### Crystals of space group R-3 that contain oxygen: density and volume per atom

Here are 11 crystals of space group R-3 that contain oxygen, with their density and volume per atom as calculated with SevenNet-0 using SevenNet. The column for mean atomic mass is the exception here: it is read off the formula, not computed. Whether all of these crystals can be made is a question such calculations do not answer, and a few exist only on paper.

```json
[
  {"crystal": "Li16Nb2N8O", "mean atomic mass (u)": 15.74, "density (g/cm³)": 2.6, "volume per atom (Å³)": 9.876},
  {"crystal": "Li16Sb2N8O", "mean atomic mass (u)": 17.87, "density (g/cm³)": 3.0, "volume per atom (Å³)": 9.997},
  {"crystal": "Ba2MgB6O12", "mean atomic mass (u)": 26.47, "density (g/cm³)": 3.7, "volume per atom (Å³)": 12.024},
  {"crystal": "Li8PbO6", "mean atomic mass (u)": 23.91, "density (g/cm³)": 4.1, "volume per atom (Å³)": 9.577},
  {"crystal": "SrSnB2O6", "mean atomic mass (u)": 32.39, "density (g/cm³)": 4.4, "volume per atom (Å³)": 12.302},
  {"crystal": "CuSbC2O6", "mean atomic mass (u)": 30.53, "density (g/cm³)": 4.5, "volume per atom (Å³)": 11.161},
  {"crystal": "AlAgGe2O6", "mean atomic mass (u)": 37.61, "density (g/cm³)": 4.8, "volume per atom (Å³)": 13.068},
  {"crystal": "CdTiO3", "mean atomic mass (u)": 41.65, "density (g/cm³)": 5.6, "volume per atom (Å³)": 12.283},
  {"crystal": "Na2ReMoO6", "mean atomic mass (u)": 42.41, "density (g/cm³)": 5.9, "volume per atom (Å³)": 12.006},
  {"crystal": "WTeO6", "mean atomic mass (u)": 50.93, "density (g/cm³)": 6.6, "volume per atom (Å³)": 12.812},
  {"crystal": "CdPbO3", "mean atomic mass (u)": 73.52, "density (g/cm³)": 8.3, "volume per atom (Å³)": 14.732}
]
```

By and large, the higher the density, the higher the mean atomic mass. Li8PbO6 and Ba2MgB6O12 go against this tendency. Li8PbO6 has the higher density (4.1 g/cm³ against 3.7 g/cm³), yet its mean atomic mass is lower than that of Ba2MgB6O12: 23.91 u compared with 26.47 u. Despite the heavier atoms of Ba2MgB6O12, its density falls below that of Li8PbO6. The reason is that each of its atoms takes up 12.024 Å³, compared with 9.577 Å³ for Li8PbO6.